This table gives calculated values, not measured ones: the defect formation energy, outward shift of the neighbours and density of states near the Fermi level of 19 point defects in crystals that contain niobium, obtained with r2SCAN in VASP 6.6.1.

| crystal | crystal structure | defect | defect formation energy (eV) | mean outward shift of neighbours (Å) | DOS within 0.4 eV of the Fermi level (states/eV per atom) |
|---|---|---|---|---|---|
| TaNb3N4 | P-6m2 | N vacancy (next to 6 Nb), cell of 31 atoms | 3.41 | −0.007 | 0.307 |
| NbW3 | Cmmm | W-on-Nb antisite, cell of 36 atoms | −0.17 | −0.016 | 0.421 |
| Nb2PdSe3S3 | – | Nb vacancy (next to 4 S and 3 Se), sheet, cell of 26 atoms | 5.93 | 0.038 | 0.188 |
| Nb3CN2 | Immm | Nb vacancy (site 1 of 2), cell of 29 atoms | 1.33 | 0.049 | 0.353 |
| Nb3Ga | Pm-3n | Ga-on-Nb antisite, cell of 32 atoms | 0.58 | 0.029 | 0.960 |
| Ta2NbN3 | Amm2 | Ta-on-Nb antisite, cell of 30 atoms | 0.07 | −0.013 | 0.059 |
| TiNbB4 | P6/mmm | Nb vacancy, cell of 23 atoms | 3.03 | −0.038 | 0.166 |
| TiNb2MoN4 | P3m1 | Mo-on-Nb antisite (site 2 of 2), cell of 32 atoms | 1.16 | −0.013 | 0.379 |
| TaNb2Al9 | Immm | Nb vacancy, cell of 35 atoms | 2.85 | −0.028 | 0.200 |
| TiTa2NbC4 | R3m | Ta vacancy (site 2 of 2), cell of 31 atoms | 4.20 | 0.047 | 0.253 |
| Ta3Nb2C5 | C2/m | Ta vacancy (site 2 of 2), cell of 29 atoms | 3.69 | 0.053 | 0.256 |
| Nb2MoSi6 | C222 | Mo vacancy, cell of 35 atoms | 3.71 | −0.066 | 0.314 |
| TaNbVC3 | P3m1 | Nb vacancy, cell of 23 atoms | 4.33 | 0.020 | 0.325 |
| TaNb5As6 | P-6m2 | As vacancy (site 3 of 3), cell of 35 atoms | 4.22 | −0.018 | 0.309 |
| NbSiC2 | P6_3mc | Si-on-Nb antisite, cell of 32 atoms | −0.12 | −0.169 | 0.348 |
| Nb2PC | P6_3/mmc | P-on-C antisite, cell of 32 atoms | 0.98 | 0.165 | 0.349 |
| TaNb2VO8 | Cmm2 | O vacancy (site 2 of 4), cell of 23 atoms | 6.76 | −0.089 | 0.401 |
| TaNbN2 | Cm | Ta-on-Nb antisite (site 2 of 2), cell of 24 atoms | 0.06 | −0.013 | 0.062 |
| Ta3Nb2CN4 | P3m1 | N vacancy (site 4 of 4), cell of 39 atoms | 4.30 | 0.022 | 0.250 |

The defect formation energy does not follow the density of states near the Fermi level in any clear way here. The highest defect formation energy belongs to the O vacancy in TaNb2VO8 (6.76 eV), the lowest to the W-on-Nb antisite in NbW3 (−0.17 eV).